We calculated the elastic constant C44, minimum optical phonon frequency and lattice parameter a of 16 crystals with the half-Heusler structure with PBEsol, running the calculations in VASP. The table gathers the results.

| crystal | C44 (GPa) | min. optical phonon at Γ (cm⁻¹) | a (Å) |
|---|---|---|---|
| LiZnN | 77 | 340.51 | 4.8593 |
| NbCoSi | 114 | 292.85 | 5.5703 |
| ScNiP | 79 | 259.09 | 5.6168 |
| AlGaCo | 49 | 217.28 | 5.5895 |
| VRuSi | 47 | 211.17 | 5.6591 |
| HfPtSi | 87 | 184.59 | 6.0360 |
| TiPtSn | 70 | 184.09 | 6.1543 |
| HfIrAs | 73 | 177.70 | 6.0646 |
| ScAuGe | 61 | 167.36 | 6.1954 |
| ZrGaAu | 66 | 166.11 | 6.2225 |
| MgPdBi | 29 | 133.69 | 6.4302 |
| LuNiBi | 51 | 133.06 | 6.3108 |
| TaTlPt | 66 | 131.43 | 6.2419 |
| NaSrSb | 13 | 126.89 | 7.5672 |
| InNiBi | 22 | 119.06 | 6.3428 |
| CaAuAs | 19 | 97.16 | 6.4876 |

There is a tendency here, though not a strict law. A higher minimum optical phonon frequency generally goes with a smaller lattice parameter a. MgPdBi and TaTlPt run against this tendency. MgPdBi has the higher minimum optical phonon frequency of the two (133.69 cm⁻¹ and 131.43 cm⁻¹), while its lattice parameter a is larger (6.4302 Å and 6.2419 Å). For minimum optical phonon frequency, the table runs from 97.16 cm⁻¹ for CaAuAs up to 340.51 cm⁻¹ for LiZnN.